## Volume per atom, density of states near the Fermi level, formation energy and Fermi velocity of crystals that contain yttrium

The table lists the volume per atom, density of states near the Fermi level, formation energy and Fermi velocity of 8 crystals that contain yttrium. All values were calculated with PBE in CP2K 2026.2.

```
crystal   structure  volume per atom (Å³)  DOS within 0.2 eV of the Fermi level (states/eV per atom)  formation energy (eV/atom)  mean Fermi velocity (×10⁵ m/s)
YAgTeO         P3m1                  23.6                                                       0.32                      -1.355                           2.826
LuYBiSb         R3m                  30.2                                                       0.15                      -0.973                           7.126
YRh       CsCl type                  20.3                                                       0.54                      -0.856                           4.858
YGa3     Cu3Au type                  19.7                                                       0.40                      -0.534                           7.729
YNiC2          Amm2                  12.3                                                       0.32                      -0.396                           3.536
YMgScOs       F-43m                  20.5                                                       0.66                      -0.120                           4.107
LaYMgOs       F-43m                  24.2                                                       0.68                       0.051                           4.560
YTaZnRe       F-43m                  18.4                                                       0.73                       0.085                           3.161
```

No crystal in the table has a formation energy above that of YTaZnRe, which is 0.085 eV/atom. None has a formation energy below that of YAgTeO, which is -1.355 eV/atom. Where the density of states near the Fermi level is higher, the formation energy is usually higher too. Compare YRh with YNiC2. The density of states near the Fermi level is higher for YRh (0.54 states/eV per atom against 0.32 states/eV per atom). The formation energy is lower for YRh (-0.856 eV/atom against -0.396 eV/atom). This runs against the tendency.